We use UPET 0.3.1 to calculate, with PET-MAD-S 1.6, the substitution energy and change in volume per atom of 10 arsenic-doped crystals. The table collects the results.

```
crystal	crystal structure	defect	substitution energy (eV)	change in volume (%)
GaIn3GeTe5	Imm2	As-doped, cell of 30 atoms	0.5	-1.671
HfTiNi2Sn2	Pmn2_1	As-doped, cell of 24 atoms	-0.4	-1.605
SnS	Pnma	As-doped, cell of 32 atoms	1.4	-0.628
ThSb2	Cmme	As-doped, +1.5% biaxial strain in the (110) plane, cell of 24 atoms	-0.4	-0.564
Y5Si3	P6_3/mcm	As-doped, cell of 32 atoms	-1.4	-0.360
PdIrGe	P-62m	As-doped, cell of 27 atoms	0.0	0.144
Pd6SiGe2	P-6	As-doped, cell of 27 atoms	0.3	0.181
AlCo2Si2	P-3m1	As-doped, cell of 45 atoms	1.0	0.574
Mo4BP2C	P-3m1	As-doped, cell of 32 atoms	0.8	0.730
SiGe5	I-4m2	As-doped, cell of 30 atoms	0.4	1.034
```

Knowing the substitution energy of a crystal in this table tells us little about its change in volume per atom. As-doped SnS has the highest substitution energy in the table, 1.4 eV, and As-doped Y5Si3 has the lowest substitution energy, -1.4 eV.